Density and bulk modulus of crystals that contain strontium

Here are the density and bulk modulus for 10 crystals that contain strontium. All values were calculated with r2SCAN+D3(BJ), using the unnamed code.

| crystal | density (g/cm³) | bulk modulus (GPa) |
|---|---|---|
| BaSrHfTiO6 (Pmm2) | 6.836 | 160 |
| Sr3LiTaO6 (R-3c) | 5.922 | 105 |
| SrZrTeO2 (P4/mmm) | 5.337 | 95 |
| Sr3LiSbO6 (R-3c) | 5.299 | 102 |
| BaSrZn2S2O2 (Amm2) | 5.142 | 73 |
| Sr3LiNbO6 (R-3c) | 4.981 | 104 |
| SrZnSO (Cmcm) | 4.832 | 77 |
| Sr6GaN5 (P6_3/mcm) | 4.478 | 69 |
| SrCaSbI (P4/mmm) | 4.410 | 32 |
| SrCa2F6 (I4/mmm) | 3.669 | 86 |

As a rule, a higher density goes with a higher bulk modulus in this table, with some exceptions. This does not hold for SrZrTeO2 and Sr3LiNbO6. Although SrZrTeO2 has a higher density, 5.337 g/cm³ against 4.981 g/cm³, its bulk modulus of 95 GPa is lower than the 104 GPa of Sr3LiNbO6. Of all the crystals here, BaSrHfTiO6 has the highest density (6.836 g/cm³), while SrCa2F6 has the lowest (3.669 g/cm³). Taking the 7 crystals that contain oxygen on their own, their density averages 5.478 g/cm³, against 4.186 g/cm³ for the rest.